15 crystals that contain antimony were calculated with PBE in VASP. The table gives their density and volume per atom. The mean atomic mass is derived from the composition alone, not from the calculations.

```
crystal	structure	density (g/cm³)	volume per atom (Å³)	mean atomic mass (u)
Li5SbO	F-43m	2.41	17.0	24.64
TaSbS5	Cmcm	3.10	35.4	66.14
Ca4Sb2O	I4/mmm	3.84	26.0	59.98
SnSb	zinc blende	4.84	41.3	120.23
AlGa2In2Sb2As3	Cm	5.05	28.4	86.44
Ta3SbO10	P4mm	5.12	19.1	58.90
AlGa3In2Sb6	P3m1	5.14	32.2	99.70
Ga2B2Sb2AsP	Pm	5.19	20.4	63.81
Ga3InSbAs3	Pmm2	5.22	26.6	83.81
In4BSb4As	R3m	5.45	31.4	103.21
AlAgSb4O12	P2/m	6.08	12.3	45.22
GaSb	Pmmn	6.57	24.2	95.74
La4Sb3	I-43d	6.68	32.7	131.56
NaTa2Ag3Sb2O12	R3	7.74	12.3	57.20
PdBiSb	P-1	9.72	24.9	145.72
```

The volume per atom and the mean atomic mass tend to increase together across the table. TaSbS5 and PdBiSb go against this: TaSbS5 has the larger volume per atom (35.4 Å³ against 24.9 Å³), yet its mean atomic mass is lower, 66.14 u against 145.72 u. Mean volume per atom: 17.3 Å³ for the 5 entries that contain oxygen, 29.8 Å³ for the rest.

The calculations leave open whether all of these crystals can be made. A few exist only on paper.